For 8 crystals of three elements I calculated mean nearest-neighbour distance, net spin moment per atom and density with r2SCAN. The runs were done in the unnamed code, and the results are in the table. The average atomic mass column is taken from the chemical formula, not computed.

| crystal | mean nearest-neighbour distance (Å) | net moment per atom (μB) | mean atomic mass (u) | density (g/cm³) |
|---|---|---|---|---|
| Cs2OsBr6 (Fm-3m) | 2.7917 | 0.22 | 103.94 | 5.0 |
| Sr3Ru2O7 (I4/mmm) | 2.1206 | 0.34 | 48.08 | 6.1 |
| K2CuCl4 (P4/mmm) | 2.5490 | 0.14 | 40.51 | 2.3 |
| K2MnS2 (Ibam) | 2.7323 | 1.00 | 39.45 | 2.4 |
| CrFeO3 (R-3) | 1.9412 | 0.40 | 31.17 | 5.3 |
| TiCrO3 (R3c) | 1.9676 | 0.00 | 29.57 | 4.9 |
| PrYH6 (P4/mmm) | 2.2693 | 0.26 | 29.48 | 5.3 |
| LiCoF4 (P2_1/c) | 1.8973 | 0.67 | 23.64 | 3.7 |

There is no discernible trend of net spin moment per atom with mean atomic mass among these entries. The net spin moment per atom of K2MnS2 is the largest in the set (1.00 μB), and that of TiCrO3 is the smallest (0.00 μB).